Volume per atom and bulk modulus of crystals with the rock-salt structure

Using VASP 6.6.1 with PBEsol, the volume per atom and bulk modulus were calculated for 12 crystals with the rock-salt structure, and the results are collected in the table below.

```
crystal	volume per atom (Å³)	bulk modulus (GPa)
CaSe	25.4	52
TaC	11.0	346
LiF	8.0	74
LiCl	16.2	35
TaN	10.5	359
KBr	35.2	16
BeTe	18.7	73
LiBr	19.8	29
RbCl	35.0	17
TaP	15.8	200
RhTe	19.6	139
NaI	32.7	17
```

When the crystals are compared, those with a larger volume per atom usually show a lower bulk modulus, though there may be exceptions. TaC departs from this tendency: its volume per atom is larger than that of LiF (11.0 Å³ against 8.0 Å³), yet its bulk modulus is higher (346 GPa against 74 GPa). A mean bulk modulus of 302 GPa is found for the 3 crystals that contain tantalum, while the other crystals have a mean of 50 GPa.